# Results for crystals that contain cobalt: Fermi velocity and degree of spin polarisation near the Fermi level

For 10 crystals that contain cobalt, the Fermi velocity and degree of spin polarisation near the Fermi level were calculated with r2SCAN, using VASP, and the results are collected in the table. The geometries come from a prior relaxation with PBEsol, a method other than the one used for the properties. Mean atomic masses were worked out from the formulas and do not depend on the method of calculation.

```
crystal,mean Fermi velocity (×10⁵ m/s),mean atomic mass (u),degree of spin polarisation (%)
CdCoO2 (P-4m2),2.235,50.84,81.2
Co2SiGe (P4/mmm),7.227,54.65,21.0
VCo2Ge (Heusler),2.185,60.36,100.0
CoNiCu (P3m1),3.453,60.39,69.3
ZnCo2Ni (P4/mmm),3.213,60.48,62.7
ZrGaCo2 (Heusler),4.019,69.70,85.0
MnFeCoSn (F-43m),2.653,72.11,51.3
CoRu2 (Fmmm),4.677,87.02,16.6
CoNiPt2 (Pmmm),3.591,126.95,63.9
CoCuAu2 (C2/m),4.885,129.10,48.1
```

As a rule, where the Fermi velocity is higher, the degree of spin polarisation near the Fermi level is lower. Compare ZrGaCo2 with MnFeCoSn: although ZrGaCo2 has the higher Fermi velocity, 4.019 ×10⁵ m/s as opposed to 2.653 ×10⁵ m/s, its degree of spin polarisation near the Fermi level (85.0 %) is higher than that of MnFeCoSn (51.3 %). The degree of spin polarisation near the Fermi level spans from 16.6 % for CoRu2 to 100.0 % for VCo2Ge.